Crystals of space group I-4 that contain nitrogen: lattice parameter c, volume per atom and band gap

We ran PBE calculations in CP2K on 10 crystals of space group I-4 that contain nitrogen, and the table shows the resulting lattice parameter c, volume per atom and band gap.

| crystal | c (Å) | volume per atom (Å³) | band gap (eV) |
|---|---|---|---|
| Hf5GeN8 | 6.61 | 13.0 | 1.8 |
| HfSi4GeN8 | 6.68 | 10.9 | 2.4 |
| SiGe5N8 | 6.78 | 11.4 | 1.9 |
| HfGe5N8 | 7.00 | 12.4 | 1.1 |
| Ge5SnN8 | 7.07 | 12.4 | 1.0 |
| SiGe2PbN4 | 7.73 | 14.0 | 0.0 |
| ZnSi2GeN4 | 8.16 | 11.6 | 0.0 |
| SiGe2SnN4 | 8.58 | 14.5 | 0.0 |
| TiSiGe2N4 | 8.66 | 13.6 | 0.0 |
| ZrSiGe2N4 | 9.03 | 14.6 | 0.0 |

Of all the crystals in the table, ZrSiGe2N4 has the largest lattice parameter c at 9.03 Å, while Hf5GeN8 has the smallest at 6.61 Å. Sorting the table by band gap shows the lattice parameter c mostly falling, so crystals with a larger band gap usually have a smaller lattice parameter c. HfSi4GeN8 and Hf5GeN8 break the pattern: HfSi4GeN8 has the larger band gap of the two (2.4 eV versus 1.8 eV), and still its lattice parameter c (6.68 Å) is larger than that of Hf5GeN8 (6.61 Å). The 3 crystals that contain hafnium have a mean lattice parameter c of 6.76 Å, while the others average 8.00 Å.